Using VASP 6.6.1 and rev-vdW-DF2, I worked out the band gaps of 8 crystals that contain bromine. The results are gathered in the table. All structures were first relaxed with r2SCAN, and the calculations start from those. The mean atomic mass is not a result of the calculations. I read it off the formula.

```
crystal     structure  band gap (eV)  mean atomic mass (u)
CsKGe2Br6          Pm          3.024                    80
CsAg2BrCl2       Cmcm          2.092                    83
WPb3BrClO5       Cmcm          2.412                    91
Cd2AsBr         P-6m2          0.000                    95
Cs2AuPBr6      P4/mmm          0.000                    97
Cs2HgPBr6      P4/mmm          0.000                    98
CsAg2Br3         Cmcm          2.034                    98
Au4Br2N3Cl         C2          0.000                   103
```

I see a general tendency for the band gap to be smaller when the mean atomic mass is higher. It is a tendency, not a law. The tendency does not hold for CsAg2Br3 compared with Cd2AsBr. Although the mean atomic mass of CsAg2Br3 is higher (98 u against 95 u), its band gap, 2.034 eV, is larger than the 0.000 eV of Cd2AsBr.